## Calculated band gap, ionisation energy and electron affinity of films with (001) faces

Listed here are the band gap, ionisation energy and electron affinity of 10 films with (001) faces, each value calculated with PBE in SIESTA. Before the calculations, the crystal structures had been relaxed with PBEsol.

```
crystal         crystal structure    film  band gap (eV)  ionisation energy (eV)  electron affinity (eV)
ZrHfO4(001)                  P2_1   5.2 Å           3.27                    4.39                     1.1
ZrO2(001)                P4_2/mnm   8.1 Å           2.97                    4.94                     2.0
WPbO4(001)                 I4_1/a   6.0 Å           2.63                    5.91                     3.3
ZrGeO4(001)                I4_1/a   7.9 Å           3.77                    7.31                     3.5
NaVO3(001)                   C2/c  11.1 Å           3.00                    6.61                     3.6
YNbO4(001)                   P2/c  13.1 Å           3.31                    6.96                     3.6
SiO2(001)                  rutile   9.4 Å           2.31                    6.63                     4.3
Al4GeO8(001)                 C2/m   7.6 Å           1.79                    6.63                     4.8
Na2CdSnS4(001)              I-42m  16.4 Å           0.61                    6.07                     5.5
MgTa2O6(001)             P4_2/mnm   4.6 Å           1.60                    7.16                     5.6
```

I find that a larger band gap usually goes with a smaller electron affinity here. One deviation concerns YNbO4(001) and ZrO2(001): with 3.31 eV against 2.97 eV, YNbO4(001) has the larger band gap, yet its electron affinity, 3.6 eV, is larger than the 2.0 eV of ZrO2(001). The electron affinity of ZrHfO4(001) is 1.1 eV and that of YNbO4(001) is 3.6 eV, although the band gap of the two hardly differs (3.27 eV and 3.31 eV).